The table holds 10 crystals that contain fluorine. It lists their band gaps. GPAW was used to compute these with WC. The geometry of each crystal was first relaxed with PBEsol. The column for mean atomic mass needs no calculation. It follows directly from the formula.

| crystal | structure | band gap (eV) | mean atomic mass (u) |
|---|---|---|---|
| K2PtF4 | I4/mmm | 0.000 | 49.90 |
| TlF | rock salt | 1.768 | 111.69 |
| RbCdF3 | cubic perovskite | 3.016 | 50.97 |
| Pb3IF5 | Cmc2_1 | 3.063 | 93.72 |
| BaPbIClF2 | Pm | 3.320 | 90.81 |
| BaSrIClF2 | Pm | 4.301 | 70.88 |
| Cs2NaGaF6 | Fm-3m | 6.104 | 47.25 |
| BaCaF4 | R-3m | 6.543 | 42.23 |
| BaSrCa2F8 | P2/m | 6.628 | 38.09 |
| NaMgF3 | Cmcm | 6.812 | 20.86 |

The band gap ranges from 0.000 eV to 6.812 eV. The low end is K2PtF4. The high end is NaMgF3. The mean atomic mass mostly falls as the band gap grows. A few crystals may break this pattern.

Compare Pb3IF5 with K2PtF4. The band gap is larger for Pb3IF5, at 3.063 eV against 0.000 eV. The mean atomic mass of Pb3IF5, 93.72 u, is nevertheless higher than that of K2PtF4, 49.90 u. The band gap hardly differs between RbCdF3 and Pb3IF5. It is 3.016 eV and 3.063 eV. The mean atomic mass is clearly different, at 50.97 u and 93.72 u.